Calculations with PBEsol+D3(BJ), performed in GPAW 26.7.0, provide the density, minimum direct gap and volume per atom of the 16 crystals that contain oxygen shown below. No calculation is involved in the mean atomic mass, which is obtained from the formula of each crystal.

```
crystal                    density (g/cm³)  mean atomic mass (u)  minimum direct gap (eV)  volume per atom (Å³)
MgH2O2 (P-3m1)                       2.548                    12                      4.6                  7.60
BeO (P4_2/mnm)                       2.898                    13                      7.1                  7.17
BeO (rock salt)                      3.515                    13                      8.7                  5.91
SiO2 (fluorite)                      4.268                    20                      1.9                  7.79
SiO2 (P6_222)                        2.394                    20                      5.7                 13.89
SiO2 (rutile)                        4.233                    20                      5.4                  7.86
SiO2 (Fd-3m)                         1.921                    20                      5.5                 17.31
Al2O3 (R3m)                          3.731                    20                      4.1                  9.08
ZnO (P4_2/mnm)                       5.575                    41                      0.7                 12.12
GaCuO2 (R-3m)                        6.256                    41                      1.6                 10.97
AlInCu2O4 (P2/m)                     5.983                    42                      1.2                 11.55
GaInO3 (R-3)                         6.945                    47                      2.0                 11.12
SnO2 (Fd-3m)                         2.931                    50                      1.7                 28.46
La2O3 (P-3m1)                        6.931                    65                      3.9                 15.61
CdSnO2 (I4mm)                        6.272                    66                      0.9                 17.41
LaLuO3 (cubic perovskite)            8.271                    72                      1.3                 14.53
```

- At 28.46 Å³, SnO2 has the largest volume per atom in the table, and BeO (rock salt), at 5.91 Å³, has the smallest.
- As a rule, though with some exceptions, the mean atomic mass is higher for crystals whose volume per atom is larger.
- Compared with GaInO3, SiO2 (Fd-3m) has a larger volume per atom (17.31 Å³ versus 11.12 Å³) but a lower mean atomic mass (20 u versus 47 u), contrary to the general pattern.
- Similarly, SiO2 (P6_222) has a larger volume per atom than GaCuO2 (13.89 Å³ and 10.97 Å³, respectively), whereas its mean atomic mass is lower, at 20 u against 41 u for GaCuO2.
- Although the volume per atom of SiO2 (Fd-3m) (17.31 Å³) is close to that of CdSnO2 (17.41 Å³), the two crystals differ markedly in mean atomic mass, with 20 u and 66 u.